Table of formation energy and mean nearest-neighbour distance for crystals that contain palladium

For 8 crystals that contain palladium we give the formation energy and mean nearest-neighbour distance. All values were computed with PBEsol using VASP.

| crystal | structure | formation energy (eV/atom) | mean nearest-neighbour distance (Å) |
|---|---|---|---|
| Ag2PdSn | P4/nmm | -0.2149 | 2.79 |
| NiPdSe4 | P2/m | -0.3250 | 2.41 |
| CrNiPd2O4 | P2/m | -1.0735 | 1.95 |
| NiPd2MoGe2 | P-4m2 | -0.1810 | 2.48 |
| Co3Pd2PtO6 | C2/m | -0.9424 | 1.91 |
| CoPdGe | P6_3/mmc | -0.1370 | 2.48 |
| AuPd2Sn | P3m1 | -0.0150 | 2.73 |
| PdSiGe | P4/nmm | -0.0033 | 2.53 |

The extremes of formation energy are PdSiGe with -0.0033 eV/atom and CrNiPd2O4 with -1.0735 eV/atom. The formation energy and the mean nearest-neighbour distance tend to rise together. The tendency does not hold for CoPdGe and Ag2PdSn. Although CoPdGe has the higher formation energy of the two (-0.1370 eV/atom, -0.2149 eV/atom), its mean nearest-neighbour distance of 2.48 Å is smaller than the 2.79 Å of Ag2PdSn. Splitting the table, the 3 crystals that contain germanium average -0.1071 eV/atom in formation energy, while the others average -0.5142 eV/atom.